## Effective hole mass and effective electron mass of crystals of four elements

The table below lists the effective hole mass and effective electron mass of 7 crystals of four elements, calculated with mBJ in VASP. Structural relaxation was carried out separately, with PBEsol, prior to these calculations. The mean atomic mass column is derived from the formula of each crystal, not calculated. These results say nothing about whether each crystal can be made, and some of the crystals are known only from calculations.

```
crystal               hole mass (mₑ)  mean atomic mass (u)  electron mass (mₑ)
AlGaSbAs (P3m1)                0.204                    73                 0.2
Al3Ga2InN6 (P3m1)              0.928                    35                 0.4
Mg3ZnS2O2 (Cmmm)               1.458                    29                 0.4
YScAl2N4 (P2/m)                0.562                    30                 0.4
SrHf2PbO6 (P4_2/mcm)           0.700                    75                 0.7
LiInH2F2 (R3m)                 1.259                    27                 0.7
LaY3Al4O12 (Im-3m)             0.890                    35                 1.1
```

Of all entries, Mg3ZnS2O2 has the largest effective hole mass (1.458 mₑ) and AlGaSbAs the smallest (0.204 mₑ). A larger effective hole mass mostly goes with a lower mean atomic mass in this table. The trend does not hold for every pair. Al3Ga2InN6 has the larger effective hole mass (0.928 mₑ against 0.562 mₑ), yet its mean atomic mass is higher than that of YScAl2N4 (35 u against 30 u). For the 4 entries that contain aluminium, the effective hole mass averages 0.646 mₑ. For all other entries it averages 1.139 mₑ.